The table lists the longitudinal speed of sound and density of 14 crystals of space group P-4m2, calculated with PBE in Quantum ESPRESSO. The mean atomic mass follows from the formula of each crystal and therefore does not depend on the calculations.

```
crystal  longitudinal speed of sound (km/s)  mean atomic mass (u)  density (g/cm³)
B2AsN                                 9.385                  27.6              4.7
AlInAs2                               4.656                  72.9              4.6
HfSiC2                                5.555                  57.6              7.2
KNa3Te2                               3.161                  60.5              2.8
Al2SbAs                               5.118                  62.7              3.9
Cd2TeSe                               3.272                 107.8              5.4
HgCdSe2                               3.104                 117.7              6.5
ZnCdO2                                4.901                  52.4              6.0
AlBAs2                                6.378                  46.9              4.2
Ga2PN                                 6.381                  46.1              4.8
K3NaTe2                               2.979                  65.9              2.6
Si3Ge                                 7.218                  39.2              3.1
InBP2                                 6.197                  46.9              4.3
Al2BiAs                               4.067                  84.5              5.0
```

Crystals with a higher mean atomic mass tend to have a lower longitudinal speed of sound. Compare AlInAs2 (mean atomic mass 72.9 u, longitudinal speed of sound 4.656 km/s) with KNa3Te2 (mean atomic mass 60.5 u, longitudinal speed of sound 3.161 km/s). The mean atomic mass is higher for AlInAs2, but the longitudinal speed of sound is higher, contrary to the tendency.

No crystal in the table exceeds the longitudinal speed of sound of B2AsN, which is 9.385 km/s, and none falls below that of K3NaTe2, which is 2.979 km/s. Averaged over the 3 crystals that contain boron, the longitudinal speed of sound is 7.320 km/s, compared with 4.583 km/s for the rest.